# Bulk modulus, electronic permittivity and Young's modulus of crystals that contain tin

For each of 10 crystals that contain tin, bulk modulus, electronic permittivity and Young's modulus are given. These were obtained with PBE, run in the unnamed plane-wave code.

| crystal | structure | bulk modulus (GPa) | electronic relative permittivity | Young's modulus (GPa) |
|---|---|---|---|---|
| SiGe3Sn2N8 | R-3m | 201.43 | 7.51 | 312 |
| Si2GeSn3C6 | Cm | 151.94 | 8.76 | 267 |
| SiGe2Sn3C6 | Cm | 146.17 | 9.06 | 260 |
| SiSn3C4 | P-43m | 142.82 | 9.49 | 242 |
| SiGe4SnN8 | P1 | 175.34 | 6.01 | 230 |
| Ti3Sn3N8 | P-6 | 123.02 | 6.98 | 87 |
| KTlSnF6 | P3m1 | 22.38 | 2.46 | 17 |
| RbTlSnF6 | P3m1 | 18.94 | 2.45 | 16 |
| GeSn3F8 | C2 | 8.12 | 3.10 | 15 |
| GeSnF4 | C222_1 | 7.80 | 3.01 | 14 |

Where the Young's modulus is higher, the electronic permittivity is usually higher as well. The trend is not followed by SiGe3Sn2N8 and SiSn3C4. The Young's modulus of SiGe3Sn2N8 is higher (312 GPa, against 242 GPa for SiSn3C4), while the electronic permittivity of SiGe3Sn2N8, at 7.51, is lower than the 9.49 of SiSn3C4. SiSn3C4 has the highest electronic permittivity in the table, at 9.49. RbTlSnF6 has the lowest, at 2.45.